Values of formation energy and band gap calculated for crystals of space group Cm that contain tellurium

The table lists the formation energy and band gap of 9 crystals of space group Cm that contain tellurium, calculated with PBEsol in the unnamed plane-wave code.

```
crystal         formation energy (eV/atom)  band gap (eV)
Cu2GeTe3                            -0.016            0.0
Ga2Pb2Te5                           -0.179            0.0
Cd2Cu4Si2TeSe7                      -0.241            0.0
InGe2SbTe5                          -0.101            0.0
Zn5Cd5Te8S2                         -0.404            0.3
In4Te5S                             -0.290            0.4
Zn2CdTe2S                           -0.478            0.7
ZnBe2CdTe2Se2                       -0.480            1.3
Ga4Te2Se3S                          -0.499            1.5
```

Splitting the table into the 3 crystals that contain selenium and the rest gives a mean band gap of 0.9 eV for the first group and 0.2 eV for the second. The formation energy broadly decreases as the band gap increases across the table. Compared with Zn5Cd5Te8S2, In4Te5S has a larger band gap (0.4 eV against 0.3 eV) but a higher formation energy (-0.290 eV/atom against -0.404 eV/atom), contrary to the trend.